This table contains 13 crystals that contain indium. Their mean nearest-neighbour distance and band gap were not taken from experiment but calculated with PBEsol+D3 in SIESTA. The mean atomic mass is not a calculated result but follows directly from the chemical formula. With PBEsol+D3, the calculated band gaps are usually smaller than the measured values.

| crystal | mean nearest-neighbour distance (Å) | mean atomic mass (u) | band gap (eV) |
|---|---|---|---|
| GaInSb2 (P-4m2) | 2.71 | 107.02 | 0.00 |
| AlInBiAs (Pmm2) | 2.61 | 106.43 | 0.00 |
| Ga3In2Sb5 (I-4m2) | 2.69 | 104.76 | 0.00 |
| GaIn3Sb3P (Pmm2) | 2.67 | 101.30 | 0.00 |
| In4TeSe2S (P3m1) | 2.67 | 97.11 | 0.22 |
| InAlSb2 (R3m) | 2.70 | 96.33 | 0.53 |
| In3SbAsP (Imm2) | 2.63 | 95.35 | 0.00 |
| GaInAs2 (P-4m2) | 2.51 | 83.60 | 0.00 |
| GaInAs2 (R3m) | 2.50 | 83.60 | 0.00 |
| In3AsP2 (I-4m2) | 2.57 | 80.22 | 0.36 |
| GaIn2P3 (I-4m2) | 2.46 | 65.38 | 0.94 |
| AlIn2N3 (P-3m1) | 2.20 | 49.77 | 1.20 |
| InAlN2 (R3m) | 1.95 | 42.45 | 0.93 |

- In general, a larger mean nearest-neighbour distance goes with a higher mean atomic mass in this table, although the relation does not hold for every pair.
- Against this tendency, the mean atomic mass of InAlSb2 (96.33 u) is lower than that of AlInBiAs (106.43 u), even though the mean nearest-neighbour distance of InAlSb2 (2.70 Å) is larger than that of AlInBiAs (2.61 Å).
- Of all entries, GaInSb2 has the largest mean nearest-neighbour distance, at 2.71 Å, and InAlN2 the smallest, at 1.95 Å.